Calculations with PBEsol in the unnamed plane-wave code gave the longitudinal speed of sound, effective electron mass and Young's modulus of 11 crystals of space group Cm shown in the table.

| crystal | longitudinal speed of sound (km/s) | electron mass (mₑ) | Young's modulus (GPa) |
|---|---|---|---|
| Sc3Ga2InN6 | 7.669 | 0.459 | 284.7 |
| K4Se5S | 3.086 | 0.457 | 26.3 |
| Al3Ga2InAs2P4 | 5.897 | 0.193 | 105.4 |
| Mg2Cd2TeS3 | 4.281 | 0.174 | 43.8 |
| Mg4BeCdTe6 | 3.671 | 0.157 | 37.6 |
| ZnGaCuS3 | 5.479 | 0.135 | 94.5 |
| Mg2Cd3Te3Se2 | 3.500 | 0.109 | 37.6 |
| Zn3Ga3SbAs2S3 | 4.872 | 0.097 | 92.4 |
| In4Te5S | 2.624 | 0.089 | 30.9 |
| Al3InSbAs3 | 4.901 | 0.086 | 83.6 |
| Al2Ga3InAs4N2 | 5.478 | 0.074 | 122.8 |

- Crystals with a higher Young's modulus tend to have a higher longitudinal speed of sound.
- Zn3Ga3SbAs2S3 departs from the tendency relative to Al3InSbAs3: Young's modulus 92.4 GPa against 83.6 GPa, longitudinal speed of sound 4.872 km/s against 4.901 km/s. Its longitudinal speed of sound is thus lower although its Young's modulus is higher.
- Among the crystals listed, longitudinal speed of sound is highest for Sc3Ga2InN6 and lowest for In4Te5S, with 7.669 km/s and 2.624 km/s respectively.